The table we put together listed the shear modulus and maximum zone-centre phonon frequency without LO shift of 20 crystals that contain chromium, all calculated with SevenNet-0 in SevenNet 0.13.0.

```json
[
  {"crystal": "TiCrB3 (Cmcm)", "shear modulus (GPa)": 90.96, "max. phonon at Γ, no LO shift (cm⁻¹)": 1014.32},
  {"crystal": "Cr2SO9 (Cmmm)", "shear modulus (GPa)": 86.34, "max. phonon at Γ, no LO shift (cm⁻¹)": 806.58},
  {"crystal": "TiCr2MoC2 (P4mm)", "shear modulus (GPa)": 65.04, "max. phonon at Γ, no LO shift (cm⁻¹)": 760.22},
  {"crystal": "CrMoSe2C2 (P2/m)", "shear modulus (GPa)": 22.85, "max. phonon at Γ, no LO shift (cm⁻¹)": 715.85},
  {"crystal": "LaYCr2O6 (P4/mmm)", "shear modulus (GPa)": 69.90, "max. phonon at Γ, no LO shift (cm⁻¹)": 696.14},
  {"crystal": "TaCrC2 (R-3m)", "shear modulus (GPa)": 93.23, "max. phonon at Γ, no LO shift (cm⁻¹)": 658.54},
  {"crystal": "V2CrWN4 (P-3m1)", "shear modulus (GPa)": 72.88, "max. phonon at Γ, no LO shift (cm⁻¹)": 657.87},
  {"crystal": "CrMoB2 (I4_1md)", "shear modulus (GPa)": 86.59, "max. phonon at Γ, no LO shift (cm⁻¹)": 646.37},
  {"crystal": "CrMo5N6 (C2/m)", "shear modulus (GPa)": 118.66, "max. phonon at Γ, no LO shift (cm⁻¹)": 615.47},
  {"crystal": "Cr3GaN (Pm-3m)", "shear modulus (GPa)": 51.78, "max. phonon at Γ, no LO shift (cm⁻¹)": 611.35},
  {"crystal": "NbCr2C3 (P-3m1)", "shear modulus (GPa)": 77.94, "max. phonon at Γ, no LO shift (cm⁻¹)": 600.87},
  {"crystal": "Cr2MoO9 (Cmmm)", "shear modulus (GPa)": 63.37, "max. phonon at Γ, no LO shift (cm⁻¹)": 599.79},
  {"crystal": "Hf2Nb2CrN5 (R3m)", "shear modulus (GPa)": 47.89, "max. phonon at Γ, no LO shift (cm⁻¹)": 596.95},
  {"crystal": "CrW3C2N2 (Fmm2)", "shear modulus (GPa)": 78.22, "max. phonon at Γ, no LO shift (cm⁻¹)": 588.03},
  {"crystal": "Cr2GaAuO4 (C2/m)", "shear modulus (GPa)": 45.15, "max. phonon at Γ, no LO shift (cm⁻¹)": 577.55},
  {"crystal": "Ta2CrC3 (Immm)", "shear modulus (GPa)": 117.51, "max. phonon at Γ, no LO shift (cm⁻¹)": 570.17},
  {"crystal": "Ti4CrN5 (Immm)", "shear modulus (GPa)": 108.93, "max. phonon at Γ, no LO shift (cm⁻¹)": 512.86},
  {"crystal": "Zr3CrN4 (Pm-3m)", "shear modulus (GPa)": 113.61, "max. phonon at Γ, no LO shift (cm⁻¹)": 409.90},
  {"crystal": "CrMo2N (P6_3/mmc)", "shear modulus (GPa)": 27.15, "max. phonon at Γ, no LO shift (cm⁻¹)": 398.35},
  {"crystal": "NaCrTe2 (R-3m)", "shear modulus (GPa)": 16.26, "max. phonon at Γ, no LO shift (cm⁻¹)": 206.64}
]
```

Put side by side, maximum zone-centre phonon frequency without LO shift and shear modulus showed no clear relation for these crystals. Of all the crystals, CrMo5N6 had the highest shear modulus, 118.66 GPa, and NaCrTe2 had the lowest shear modulus, 16.26 GPa.